Each row of the table is one of 10 point defects in crystals that contain rubidium, and the columns give the distance to the site's neighbours and change in volume per atom. All values come from calculations with MACE-MPA-0+D3(BJ), run in MACE 0.3.16.

```
crystal      crystal structure                                              defect  mean distance to neighbours (Å)  change in volume (%)
RbLaTiO4                  I4mm                           P-doped, cell of 35 atoms                             2.41                   1.0
Rb2NiTe2                  Immm                           P-doped, cell of 35 atoms                             2.22                  −1.4
RbScO2                P6_3/mmc  12.5% Ca, −4.5% biaxial strain in the (0001) plane                             2.26                   0.5
Rb3InS3                   C2/m                          Pb-doped, cell of 28 atoms                             2.70                   2.5
RbMgH3        cubic perovskite                           K-doped, cell of 40 atoms                             2.85                  −0.9
RbMgF3        cubic perovskite                                            12.5% Sr                             2.76                   0.2
Cs3RbI2Br2                R-3m                           S-doped, cell of 32 atoms                             3.45                  −0.1
Rb2MoO4                   C2/m                           N-doped, cell of 28 atoms                             1.77                   0.2
RbAlF4                  P4/mbm                          Cd-doped, cell of 24 atoms                             2.20                  12.5
CsRbLiInCl6              F-43m                          Ti-doped, cell of 40 atoms                             2.40                  −1.0
```

Of all crystals in the table, S-doped Cs3RbI2Br2 has the largest distance to the site's neighbours (3.45 Å) and N-doped Rb2MoO4 the smallest (1.77 Å). There is no clear connection between the change in volume per atom and the distance to the site's neighbours among these crystals. The 3 crystals that contain oxygen have a mean distance to the site's neighbours of 2.15 Å, and the others one of 2.65 Å.